Volume per atom, density of states near the Fermi level and formation energy for a set of crystals that contain niobium

For 14 crystals that contain niobium, the table gives the volume per atom, density of states near the Fermi level and formation energy. These are calculated values, obtained with PBEsol in VASP. The mean atomic mass is not a calculated result. It follows directly from the chemical formula.

| crystal | structure | volume per atom (Å³) | DOS within 0.2 eV of the Fermi level (states/eV per atom) | formation energy (eV/atom) | mean atomic mass (u) |
|---|---|---|---|---|---|
| NbWCN | Pmma | 10.328 | 0.243 | -0.5539 | 76 |
| Zr2Hf2NbN5 | Cm | 11.351 | 0.266 | -1.8377 | 70 |
| Hf2TaNbC4 | C2/m | 11.534 | 0.293 | -0.8804 | 85 |
| ZrHfNb2Si4 | Pmm2 | 16.537 | 0.457 | -0.5149 | 71 |
| NbSeF2 | P4/mmm | 20.239 | 0.485 | -1.9462 | 52 |
| Nb2MoN3 | P-3m1 | 10.289 | 0.530 | -0.8937 | 54 |
| NbCrSe4 | Cmmm | 21.375 | 0.534 | -0.4936 | 77 |
| Zr2NbTe6 | C2/m | 27.159 | 0.551 | -0.7265 | 116 |
| SrNb2C2 | P2/m | 17.029 | 0.579 | 0.1042 | 59 |
| HfNbSi | P3m1 | 18.470 | 0.618 | -0.1745 | 100 |
| ZrNbV2Si4 | Pmm2 | 14.838 | 0.701 | -0.4088 | 50 |
| Nb2CuRu | P4/mmm | 15.136 | 0.791 | -0.0108 | 88 |
| TiNb4Ru5 | P4/mmm | 15.162 | 1.015 | -0.2978 | 92 |
| ScNb3 | P2/m | 18.341 | 1.328 | 0.1112 | 81 |

The formation energy spans a range from -1.9462 eV/atom for NbSeF2 up to 0.1112 eV/atom for ScNb3, which mark the lowest and highest values in the set. The density of states near the Fermi level mostly follows the formation energy. Crystals whose formation energy is higher generally show a higher density of states near the Fermi level. Compare NbWCN with NbSeF2. The formation energy is -0.5539 eV/atom for NbWCN and -1.9462 eV/atom for NbSeF2, so NbWCN has the higher formation energy. Even so, its density of states near the Fermi level is lower: 0.243 states/eV per atom against 0.485 states/eV per atom.